## Phosphorus-doped crystals and their distance to the site's neighbours and change in volume per atom

Here we have 6 phosphorus-doped crystals, and for each one the table lists the distance to the site's neighbours and change in volume per atom, which we calculated with PBEsol in GPAW.

<table>
<tr><th>crystal</th><th>crystal structure</th><th>defect</th><th>mean distance to neighbours (Å)</th><th>change in volume (%)</th></tr>
<tr><td>Si2Ge5Sn</td><td>P3m1</td><td>P-doped, cell of 32 atoms</td><td>2.4270</td><td>-0.19</td></tr>
<tr><td>Si3As4</td><td>P-43m</td><td>P-doped, cell of 28 atoms</td><td>2.2938</td><td>-0.86</td></tr>
<tr><td>Si</td><td>P6_3/mmc</td><td>P-doped, cell of 36 atoms</td><td>2.3380</td><td>-0.64</td></tr>
<tr><td>SiGe</td><td>P3m1</td><td>P-doped, cell of 32 atoms</td><td>2.3819</td><td>-0.42</td></tr>
<tr><td>Si3Ge2C</td><td>I-4m2</td><td>P-doped, cell of 30 atoms</td><td>2.4296</td><td>3.41</td></tr>
<tr><td>ZrO2</td><td>P4_2/nmc</td><td>P-doped, cell of 24 atoms</td><td>2.3722</td><td>8.28</td></tr>
</table>

- If you sort by distance to the site's neighbours, you'll see that the change in volume per atom mostly goes up along with it, so a larger distance to the site's neighbours tends to come with a larger change in volume per atom.
- Against the trend, P-doped Si2Ge5Sn has a larger distance to the site's neighbours than P-doped ZrO2, 2.4270 Å against 2.3722 Å, and a change in volume per atom that is smaller, -0.19 % against 8.28 %.
- For change in volume per atom, the two ends are P-doped ZrO2 at 8.28 % and P-doped Si3As4 at -0.86 %.